The values below are calculated, not measured. They give the formation energy, volume per atom and net spin moment per atom of 8 crystals that contain fluorine, from PBE+U runs in VASP. The mean atomic mass comes from the formula alone, not from the calculations.

```
crystal     structure  formation energy (eV/atom)  mean atomic mass (u)  volume per atom (Å³)  net moment per atom (μB)
NaHf2NiF11       C2/m                      -3.700                 43.18                  14.3                       0.1
MnAlAgF6       P4_2nm                      -2.958                 33.75                  13.4                       0.6
Cs3NiF6           P-1                      -2.635                 57.14                  21.5                       0.3
CrCuF4         I4_1md                      -2.389                 31.92                  12.5                       0.5
NaMnCu2F7        C2/c                      -2.329                 30.73                  13.1                       0.0
CrCu3F7          C2/c                      -2.048                 34.15                  14.0                       0.0
Co5B3O9F           Cm                      -2.012                 27.23                  10.2                       0.2
CoCu2O2F        P-3m1                      -1.011                 39.50                  10.4                       0.3
```

For these crystals, the formation energy and the net spin moment per atom do not seem to be related.